This section reports calculated ionisation energy and minimum direct gap for 12 films with (110) faces. All values come from rSCAN calculations carried out in VASP. The crystal structures were relaxed beforehand with PBE, a different method from the one used for the values here.

| crystal | crystal structure | film | ionisation energy (eV) | minimum direct gap (eV) |
|---|---|---|---|---|
| InN(110) | zinc blende | 14.3 Å | 5.45 | 0.4 |
| SiGe(110) | zinc blende | 21.8 Å, H-capped | 4.63 | 1.1 |
| Ba2Te3(110) | I4_1md | 9.4 Å | 4.61 | 1.2 |
| PbSe(110) | rock salt | 13.2 Å | 4.92 | 1.2 |
| CdS(110) | zinc blende | 16.8 Å | 6.33 | 1.8 |
| Na2Se(110) | antifluorite | 19.4 Å | 4.87 | 2.5 |
| C(110) | diamond | 8.8 Å, H-capped | 3.23 | 2.5 |
| In2Si2O7(110) | C2/m | 15.7 Å | 7.65 | 2.9 |
| MgTe(110) | zinc blende | 11.5 Å | 6.14 | 3.0 |
| BeSiN2(110) | I-42d | 5.8 Å | 6.57 | 3.5 |
| Na2BrF(110) | P4/mmm | 14.0 Å | 6.87 | 5.1 |
| LiBO2(110) | I-42d | 7.4 Å | 6.90 | 6.5 |

As a rule, though not without exceptions, the crystals with a larger minimum direct gap are also those with a higher ionisation energy. C(110) and InN(110) illustrate an exception: the minimum direct gap of C(110) (2.5 eV) is larger than that of InN(110) (0.4 eV), but the ionisation energy of C(110) (3.23 eV) is lower than that of InN(110) (5.45 eV). Of the crystals listed, LiBO2(110) has the largest minimum direct gap, at 6.5 eV, and InN(110) the smallest minimum direct gap, at 0.4 eV.